## Calculated formation energy and lattice parameter a for crystals of space group Fm-3m that contain sulfur

The table below holds calculated values of formation energy and lattice parameter a for 11 crystals of space group Fm-3m that contain sulfur. All of them come from PBEsol runs in VASP.

| crystal | formation energy (eV/atom) | a (Å) |
|---|---|---|
| Ba2NiMoS6 | -1.00 | 9.382 |
| La2MnNiS6 | -1.22 | 9.032 |
| YPb2PS6 | -0.48 | 9.535 |
| La2MnCrS6 | -1.27 | 9.152 |
| WPb3S6 | -0.07 | 9.993 |
| La2TiNiS6 | -1.40 | 9.148 |
| Ba3WS6 | -1.27 | 10.389 |
| Ba2TaBiS6 | -1.21 | 10.135 |
| CaLaNi2S6 | -0.92 | 8.949 |
| La2TiFeS6 | -1.43 | 9.084 |
| Na6S2ClO8F | -2.00 | 10.070 |

Ba3WS6 has the largest lattice parameter a in the table, 10.389 Å, and CaLaNi2S6 the smallest, 8.949 Å. Sorting by the formation energy leaves the lattice parameter a without any clear pattern. Crystals that contain lanthanum (5 of them) reach a mean lattice parameter a of 9.073 Å, against 9.917 Å for the rest. We cannot tell from such calculations whether each of these crystals can be made, and some exist only on paper.